### Computed band gap and mean nearest-neighbour distance of crystals that contain sulfur

Calculations with HSE06 in the unnamed code were carried out for 7 crystals that contain sulfur. The table lists the resulting band gap and mean nearest-neighbour distance.

```
crystal	band gap (eV)	mean nearest-neighbour distance (Å)
MgCu2SiS4 (Pmn2_1)	3.1	2.219
InS (Pnnm)	2.5	2.518
Zn2SO (Pmc2_1)	2.2	2.079
Ag3AsS4 (Pmn2_1)	1.7	2.321
Zn6SeS5 (P-62m)	1.3	2.510
GeS2 (rutile)	0.2	2.306
CoNiS2 (R-3m)	0.0	2.203
```

MgCu2SiS4 came out with the largest band gap, 3.1 eV. At the other end, CoNiS2 gave 0.0 eV. The mean nearest-neighbour distance and the band gap appeared unrelated for this set. A pair with almost equal mean nearest-neighbour distance but distinct band gap was MgCu2SiS4 and CoNiS2: 2.219 Å and 2.203 Å, against 3.1 eV and 0.0 eV.